### Table of bulk modulus and lattice parameter a for crystals with the cubic Laves structure

Below you'll find 11 crystals with the cubic Laves structure with their bulk modulus and lattice parameter a. These are calculated values. The method was PBEsol, run in VASP. Unlike the other columns, the mean atomic mass is fixed by the formula.

```
crystal,mean atomic mass (u),bulk modulus (GPa),a (Å)
MgAl2,26.09,65,7.6299
NaAs2,57.61,56,7.9832
LaMg2,62.51,38,8.6817
KAs2,62.98,48,8.2373
NaSb2,88.84,42,8.9068
KSb2,94.21,37,9.1040
V2W,95.24,252,6.9234
CsSb2,125.48,34,9.3106
NaHg2,141.39,32,8.4508
Au2Sb,171.90,127,7.8533
HfW2,182.06,237,7.5420
```

Crystals with a larger lattice parameter a mostly have a lower bulk modulus. It is a tendency, not a strict rule. Against this, NaSb2 has a larger lattice parameter a than NaHg2 (8.9068 Å against 8.4508 Å). Its bulk modulus, 42 GPa, is higher than that of NaHg2, 32 GPa. The lattice parameter a hardly differs between MgAl2 and HfW2 (7.6299 Å and 7.5420 Å). The bulk modulus does: 65 GPa for MgAl2, 237 GPa for HfW2. The mean lattice parameter a is 8.7937 Å for the 4 crystals that contain antimony. It is 7.9212 Å for all others. For lattice parameter a, CsSb2 is at the top with 9.3106 Å. V2W is at the bottom with 6.9234 Å.